Maximum atomic spin moments were calculated for 18 crystals of three elements with PBE in FLEUR MaX-R8.1 and are collected below. Before the runs, all structures had been relaxed with PBEsol. Note on mean atomic mass: derived from the formula only.

```
crystal    structure  max. spin moment of an atom (μB)  mean atomic mass (u)
FeCoNi2         Cmmm                              2.66                    58
Co2Ag3Ru        P2/m                              1.67                    90
CeRu2Si2      I4/mmm                              0.38                    80
Eu2TeSe       P4/mmm                              6.79                   128
Fe3Ni3Pt2       P4mm                              2.88                    92
EuPbS2          R-3m                              6.77                   106
AlCo2W       Heusler                              0.92                    82
FeNiF4          Cmmm                              3.68                    32
Nd2CuO4       I4/mmm                              2.85                    59
Fe3Cu3Sb2      P-4m2                              2.47                    75
Co5Si3Ge2     P4/mmm                              0.59                    52
MnFeAs        P4/nmm                              3.04                    62
Gd2PSe          R-3m                              6.91                   106
CrNiF4          Cmmm                              3.00                    31
Co3PdPt3          R3                              1.91                   124
Co3PdIr         P2/m                              1.95                    95
HfVO4         P4/mmm                              1.00                    49
Fe9Ni2Pt      P4/mmm                              2.73                    68
```

Mean atomic mass and maximum atomic spin moment show no consistent trend here. Crystals that contain cobalt: 6, mean maximum atomic spin moment 1.62 μB. All others: mean 3.54 μB.